We calculated the density, minimum optical phonon frequency and mean nearest-neighbour distance of 6 crystals of space group R32 that contain oxygen. The method was PET-OMAD-S, and the program was UPET 0.3.1. The results are in the table. The mean atomic mass in the table followed directly from each formula.

| crystal | mean atomic mass (u) | density (g/cm³) | min. optical phonon at Γ (cm⁻¹) | mean nearest-neighbour distance (Å) |
|---|---|---|---|---|
| SiO2 | 20.03 | 2.06 | 50 | 1.62 |
| CO2 | 14.67 | 2.66 | -228 | 1.39 |
| GeO2 | 34.88 | 3.07 | -63 | 1.75 |
| SnO2 | 50.24 | 3.23 | -34 | 1.94 |
| AlGaO3 | 28.94 | 5.26 | 188 | 1.90 |
| BaZrAl2O6 | 37.85 | 5.82 | -249 | 1.99 |

In these crystals, the density did not follow the minimum optical phonon frequency in any clear way. The table listed imaginary frequencies as negative numbers. So each negative entry pointed to an instability. The structure was not stable in this form.